Data: formation energy and mean nearest-neighbour distance of crystals that contain zirconium

For each of 12 crystals that contain zirconium, the table gives formation energy and mean nearest-neighbour distance. These are MACE-MPA-0 results obtained with MACE.

```
crystal,structure,formation energy (eV/atom),mean nearest-neighbour distance (Å)
CaZrRh6Si4,P6/mmm,-0.862,2.538
ZrSnPb2O6,R3m,-2.073,2.141
ZrHf2SnO8,Immm,-3.156,2.098
ZrSiO4,Fmmm,-3.057,1.742
ZrTi3TaN5,I4mm,-1.583,2.100
ZrRuN2,P-6m2,-0.455,2.199
K2ZrAl2O6,R-3m,-2.689,1.957
ZrHf2CN2,P-3m1,-1.557,2.288
ZrNb2CN2,P-3m1,-1.092,2.246
ZrPtP2Cl2,P2/m,-0.561,2.420
Mg4ZrSnO8,F-43m,-2.715,2.028
ZrVC2,R-3m,-0.582,2.182
```

As a tendency, mean nearest-neighbour distance is larger in crystals whose formation energy is higher. ZrRuN2 and CaZrRh6Si4 depart from this. The formation energy of ZrRuN2 is higher (-0.455 eV/atom against -0.862 eV/atom), but its mean nearest-neighbour distance is smaller (2.199 Å against 2.538 Å). A further exception is ZrVC2. Its formation energy of -0.582 eV/atom is higher than that of ZrHf2CN2 (-1.557 eV/atom), but its mean nearest-neighbour distance of 2.182 Å is smaller than the 2.288 Å of ZrHf2CN2. Not all of these crystals are known to be makeable. Calculations of this kind cannot show this, and some exist only on paper.